This brief covers 10 crystals of two elements. The maximum zone-centre phonon frequency without LO shift and mean nearest-neighbour distance in the table come from my PET-OMAD-S calculations in UPET.

| crystal | structure | max. phonon at Γ, no LO shift (cm⁻¹) | mean nearest-neighbour distance (Å) |
|---|---|---|---|
| PtH4 | I4_1md | 2253.72 | 1.6197 |
| SiSn | P6_3/mmc | 434.43 | 2.4714 |
| SrSi2 | CdI2 type | 426.26 | 2.6420 |
| SbP3 | Pm | 384.56 | 2.3496 |
| SiGe9 | Cm | 374.90 | 2.4322 |
| Al3Pt | P-6m2 | 337.47 | 2.6528 |
| Sc2Al | P6_3/mmc | 296.16 | 2.8803 |
| RuSn2 | I4/mcm | 234.37 | 2.7717 |
| GaSb | Pa-3 | 198.85 | 2.6408 |
| PdSb2 | Pa-3 | 193.19 | 2.6762 |

Crystals with a higher maximum zone-centre phonon frequency without LO shift mostly have a smaller mean nearest-neighbour distance, though not in every case. SiSn and SbP3 do not fit the tendency. With 434.43 cm⁻¹ against 384.56 cm⁻¹, SiSn has the higher maximum zone-centre phonon frequency without LO shift, while its mean nearest-neighbour distance of 2.4714 Å is larger than the 2.3496 Å of SbP3. Sc2Al has the largest mean nearest-neighbour distance here (2.8803 Å), while PtH4 has the smallest (1.6197 Å).